# Poisson's ratio, band gap, Debye temperature and shear modulus of crystals of three elements

The table covers 10 crystals of three elements. Its columns give the Poisson's ratio, band gap, Debye temperature and shear modulus, as calculated with PBEsol in Quantum ESPRESSO.

```
crystal   structure  Poisson's ratio  band gap (eV)  elastic Debye temperature (K)  shear modulus (GPa)
YSc4N5         I4/m            0.196            0.0                          816.8                  153
BaCO3           R3m            0.286            4.5                          314.2                   24
AlIn2N3        Immm            0.249            0.9                          595.7                  120
La2SeO2       P-3m1            0.285            2.4                          344.5                   51
Ta2VN3          R32            0.218            0.0                          679.5                  249
BaSrTe2      P4/mmm            0.259            1.5                          190.5                   19
Zn3HgSe4      P-4m2            0.326            0.4                          227.5                   24
Ti2AlB6        R-3m            0.152            0.0                         1172.8                  219
Y2ZnS4       spinel            0.320            0.5                          326.6                   30
Al4As3P        Pmm2            0.269            1.2                          410.7                   41
```

The Debye temperature and the shear modulus tend to rise together. A higher Debye temperature usually goes with a higher shear modulus. The tendency does not hold for YSc4N5 and Ta2VN3. The Debye temperature of YSc4N5 is higher: 816.8 K against 679.5 K. But its shear modulus is lower: 153 GPa against 249 GPa. The table holds 3 crystals that contain aluminium. The mean Debye temperature is 726.4 K for these and 414.2 K for the rest.